## Calculated band gaps of crystals of space group P4/nmm

The table below gives the band gaps of 12 crystals of space group P4/nmm, which I calculated with r2SCAN in VASP 6.6.1. All structures used here had first been relaxed with r2SCAN+rVV10. The mean atomic mass is not a calculated result but follows directly from the formula.

```json
[
  {"crystal": "Cd2TeSe", "band gap (eV)": 0.0, "mean atomic mass (u)": 108},
  {"crystal": "AgPbBrO", "band gap (eV)": 0.7, "mean atomic mass (u)": 103},
  {"crystal": "SnSe", "band gap (eV)": 0.2, "mean atomic mass (u)": 99},
  {"crystal": "CdPbO2", "band gap (eV)": 1.5, "mean atomic mass (u)": 88},
  {"crystal": "MgSnSe2", "band gap (eV)": 0.5, "mean atomic mass (u)": 75},
  {"crystal": "ZnSe", "band gap (eV)": 2.1, "mean atomic mass (u)": 72},
  {"crystal": "CuSe", "band gap (eV)": 0.0, "mean atomic mass (u)": 71},
  {"crystal": "NiSe", "band gap (eV)": 0.0, "mean atomic mass (u)": 69},
  {"crystal": "CdGeO2", "band gap (eV)": 1.6, "mean atomic mass (u)": 54},
  {"crystal": "MgSnS2", "band gap (eV)": 0.7, "mean atomic mass (u)": 52},
  {"crystal": "MgSnO2", "band gap (eV)": 2.3, "mean atomic mass (u)": 44},
  {"crystal": "MgCdO2", "band gap (eV)": 0.0, "mean atomic mass (u)": 42}
]
```

Replacing one element by the next in its group lowers the band gap at every step (MgSnO2 2.3 eV, MgSnS2 0.7 eV, MgSnSe2 0.5 eV). There is no evident tendency linking mean atomic mass and band gap among these entries. With mean atomic mass values of 72 u and 71 u, ZnSe and CuSe are almost equal in this respect, yet their band gap differs clearly: 2.1 eV against 0.0 eV.